This page gathers lattice parameter a and density of states near the Fermi level for 20 crystals with the cubic perovskite structure. None of these numbers are measured. They come from PBE calculations run in CP2K.

| crystal | a (Å) | DOS within 0.2 eV of the Fermi level (states/eV per atom) |
|---|---|---|
| MoPbO3 | 4.037 | 0.4 |
| YTiO3 | 3.890 | 0.4 |
| AlGaO3 | 3.675 | 0.5 |
| TiGaO3 | 3.874 | 0.4 |
| ScGaO3 | 4.073 | 1.0 |
| CdTiO3 | 3.888 | 0.0 |
| TiPbS3 | 4.777 | 0.3 |
| NbPbO3 | 4.101 | 0.4 |
| VPbS3 | 4.677 | 0.7 |
| BaReO3 | 4.050 | 0.6 |
| KTaS3 | 4.849 | 0.4 |
| CaMoO3 | 3.965 | 0.4 |
| NbSnO3 | 4.075 | 0.4 |
| SrVO3 | 3.874 | 0.3 |
| BaCrO3 | 3.967 | 0.7 |
| KBiO3 | 4.320 | 0.5 |
| VPbO3 | 3.909 | 0.4 |
| LaAgO3 | 4.110 | 0.2 |
| KTaSe3 | 5.113 | 0.4 |
| LaTiO3 | 3.959 | 0.4 |

The largest lattice parameter a in the table belongs to KTaSe3 (5.113 Å). The smallest lattice parameter a belongs to AlGaO3 (3.675 Å). Sorting by lattice parameter a does not bring any clear order into density of states near the Fermi level for this set. The mean lattice parameter a is 3.985 Å for the 16 crystals that contain oxygen and 4.854 Å for all others.